Below are density of states near the Fermi level, density, formation energy and volume per atom of 7 crystals of space group P2/m that contain silicon. All values were calculated with PBE in the unnamed plane-wave code.

```
crystal	DOS within 0.2 eV of the Fermi level (states/eV per atom)	density (g/cm³)	formation energy (eV/atom)	volume per atom (Å³)
TiNi2MoSi4	0.5	5.79	-0.40	13.4
TiNi2WSi4	0.5	7.13	-0.34	13.4
TiNbNi2Si4	0.5	5.60	-0.45	13.7
TiTaPt2Si4	0.4	9.95	-0.52	15.3
TiTaRu2Si4	0.5	7.77	-0.51	14.5
Ti2SiGe	0.6	5.29	-0.49	15.4
TiTaNi2Si4	0.5	6.92	-0.42	13.7
```

Volume per atom tends to be smaller where formation energy is higher. Compare Ti2SiGe and TiTaPt2Si4. Ti2SiGe has a higher formation energy (−0.49 eV/atom vs −0.52 eV/atom), but its volume per atom is larger: 15.4 Å³ vs 15.3 Å³. PBE usually gives volumes slightly larger than measured, and so densities slightly too low.